For 19 crystals that contain scandium, the table gives the band gaps as calculated with r2SCAN. The calculations were run in VASP. The calculations start from structures that were relaxed earlier with PBEsol. The mean atomic mass is taken from the formula of each crystal and does not come from the calculations.

```
crystal      structure  mean atomic mass (u)  band gap (eV)
Sc2BiF9           Cmmm                  39.2          4.987
BaSc2ZrO6       Pmc2_1                  41.4          3.779
ScNbO4            P2_1                  33.6          3.126
LaScAlBiO6        P4/n                  51.6          2.961
Sc2AlGa3N6          Cm                  34.2          2.847
ScBiO3            P3m1                  60.4          1.798
ScGaIn2N4         R-3m                  50.0          1.752
ScGaIn2N4          R3m                  50.0          1.750
ScInN2            Pmmm                  46.9          1.627
ScSbSe3            R3m                  80.7          0.882
ScGaAsN           P3m1                  50.9          0.790
YScN2             C2/m                  40.5          0.437
Sc2GeTe2Se2      I-4m2                  82.2          0.257
Sc3Al4Ni         Im-3m                  37.7          0.000
ScZrH4            R-3m                  23.4          0.000
Sr2ScMnO5F        Pmmm                  37.4          0.000
Sc2AlRuO6       P4/mmm                  31.4          0.000
ScAlAsP         Pmn2_1                  44.5          0.000
ScMn4Al8        I4/mmm                  37.0          0.000
```

Among the crystals, 3 contain bismuth. Their mean band gap is 3.249 eV, compared with 1.078 eV for the remaining ones. For these crystals, the mean atomic mass does not follow the band gap in any clear way.